**Table of effective hole mass and density for crystals that contain strontium**

The following table covers 15 crystals that contain strontium. The effective hole mass and density given there were calculated in VASP with PBEsol.

| crystal | structure | hole mass (mₑ) | density (g/cm³) |
|---|---|---|---|
| SrZr2PbS6 | Pmm2 | 0.77 | 4.5 |
| KSr2AsI2 | P-6m2 | 1.06 | 4.1 |
| SrPb3S4 | Pm-3m | 0.12 | 6.7 |
| BaSrS3 | I4_1md | 1.00 | 4.1 |
| BaSrH4 | P4/mmm | 0.31 | 3.5 |
| SrTi3Pb2O9 | Amm2 | 0.70 | 7.2 |
| Cs2SrV4O12 | P4/mmm | 2.70 | 3.6 |
| Ba2SrP2O8 | R-3m | 2.12 | 5.1 |
| SrHfS3 | P3m1 | 0.63 | 5.3 |
| SrPbSe2 | R-3m | 0.32 | 6.4 |
| SrLi2SnS4 | I-42m | 0.78 | 3.3 |
| SrSn2O3 | P2_1/m | 0.82 | 6.0 |
| Ba2Sr3Ta2Nb2O15 | P3m1 | 1.43 | 6.7 |
| NaSr2AsI2 | P-6m2 | 1.01 | 4.2 |
| Sr3CaS4 | Pm-3m | 0.49 | 3.5 |

The effective hole mass does not follow the density in any clear way here. The 4 crystals that contain lead have a mean density of 6.2 g/cm³, the others one of 4.5 g/cm³.